## Summary of computed density and mean nearest-neighbour distance for crystals that contain nitrogen

We calculated the density and mean nearest-neighbour distance of 13 crystals that contain nitrogen with r2SCAN+SOC as implemented in the unnamed plane-wave code, and the values are collected in the table.

```
crystal     structure  density (g/cm³)  mean nearest-neighbour distance (Å)
B6Sb2PN3         P31m            4.866                               1.7623
ZnSiN2         Pna2_1            4.909                               1.8119
Al3Ga2InN6       P3m1            5.026                               1.9204
Ga5In3N8         P3m1            6.474                               1.9752
YGa2N3         P2_1/m            5.757                               1.9791
ZrNbW2N2         Amm2           11.860                               2.0737
HfTi3N4          Pmmm            7.771                               2.1284
Ti2CN            Pnnm            5.129                               2.1287
Ta3Mo3C4N2         P2           11.745                               2.2009
TaNbN2           Pmm2           11.589                               2.2168
Zr2Ta2CN         P3m1           10.540                               2.2205
ThYN2          P4/mmm            9.004                               2.5097
ThBrN          P4/nmm            8.001                               2.6754
```

A tendency was seen for the density to be higher in crystals with a larger mean nearest-neighbour distance. The trend was broken by ThBrN and ZrNbW2N2: although the mean nearest-neighbour distance was larger for ThBrN (2.6754 Å) than for ZrNbW2N2 (2.0737 Å), the density of ThBrN was lower, at 8.001 g/cm³ against 11.860 g/cm³.

A further exception was found for ThYN2 and Ta3Mo3C4N2. Although the mean nearest-neighbour distance of ThYN2 was larger (2.5097 Å vs. 2.2009 Å), its density of 9.004 g/cm³ was lower than the 11.745 g/cm³ of Ta3Mo3C4N2. The mean nearest-neighbour distance was largest for ThBrN (2.6754 Å) and smallest for B6Sb2PN3 (1.7623 Å).